# Calculated band gap, volume per atom and formation energy of crystals that contain phosphorus

Calculated with SG4 in VASP 6.6.1, the band gap, volume per atom and formation energy of 20 crystals that contain phosphorus are collected in the table below. Unlike the other columns, the mean atomic mass is taken from the formula rather than calculated.

```
crystal               mean atomic mass (u)  band gap (eV)  volume per atom (Å³)  formation energy (eV/atom)
CdPbP2 (I-42d)                        95.4           0.00                26.399                      0.1707
CdPbAsP (I2_12_12_1)                 106.4           0.00                27.831                      0.1507
CdPbAsP (P-4)                        106.4           0.00                27.832                      0.1506
Cd2GeSnP4 (P1)                        67.5           0.00                23.569                     -0.0083
Cd2GeSnP4 (Aem2)                      67.5           0.17                23.543                     -0.0294
AlTlAsP (R3m)                         84.3           0.21                24.696                     -0.0635
GaIn3Sb2P2 (R3m)                      90.0           0.00                28.185                     -0.0738
GaP (rock salt)                       50.3           0.00                16.287                     -0.0821
Al2In3AsP2N2 (Pm)                     56.3           0.00                19.206                     -0.1390
CuAgSi4P6 (Cm)                        39.1           0.00                18.224                     -0.1543
In3AgP2Se2 (P-4m2)                    84.0           0.00                26.268                     -0.2434
Ga3CuP2Te2 (P-4m2)                    73.7           0.29                23.114                     -0.2497
MgGeP2 (I-42d)                        39.7           1.19                21.720                     -0.2542
AlP (P6_3/mmc)                        29.0           0.00                19.180                     -0.2669
AlInAsP (R3m)                         61.9           1.22                23.949                     -0.2707
Ga3InP4 (P-43m)                       56.0           1.22                21.201                     -0.2951
AlGaAsP (R3m)                         50.7           1.20                21.348                     -0.3555
Al4GaAs3P2 (I-4m2)                    46.4           1.26                21.699                     -0.3789
Ga3CuP2Se2 (P-4m2)                    61.6           0.50                20.683                     -0.3926
Ga3CuP2S2 (P-4m2)                     49.8           0.75                19.102                     -0.4494
```

Of all entries, CdPbP2 has the highest formation energy at 0.1707 eV/atom, while Ga3CuP2S2 has the lowest at -0.4494 eV/atom. Band gap and formation energy tend to move in opposite directions here, with some exceptions. Against the tendency, AlTlAsP shows a larger band gap than AlP (0.21 eV vs. 0.00 eV), while its formation energy is higher (-0.0635 eV/atom vs. -0.2669 eV/atom).